**Calculated elastic constant C13, elastic constant C33, density of states near the Fermi level and Poisson's ratio of crystals that contain aluminium**

The elastic constant C13, elastic constant C33, density of states near the Fermi level and Poisson's ratio of 7 crystals that contain aluminium in this table come from HSE06 calculations in the unnamed plane-wave code.

```
crystal,C13 (GPa),C33 (GPa),DOS within 0.2 eV of the Fermi level (states/eV per atom),Poisson's ratio
TiAlAg2 (P4/mmm),95,111.3,0.39,0.3219
Ti2AlMo (P4/mmm),95,223.6,0.42,0.3220
Al4Co2AgRu (I4/mmm),127,265.8,0.18,0.2504
Al5Mo (R32),78,296.4,0.22,0.2018
TiAlPt2 (P4/mmm),176,301.3,0.35,0.3171
Al4GaIr5 (P4/mmm),180,406.1,0.17,0.2899
Al3Rh2Ru (P4/mmm),128,411.1,0.18,0.2555
```

Crystals with a higher density of states near the Fermi level mostly have a higher Poisson's ratio as well. Compare Al5Mo and Al4GaIr5: the density of states near the Fermi level is higher for Al5Mo (0.22 states/eV per atom, against 0.17 states/eV per atom), but the Poisson's ratio is lower (0.2018, against 0.2899). The highest Poisson's ratio belongs to Ti2AlMo (0.3220), the lowest to Al5Mo (0.2018).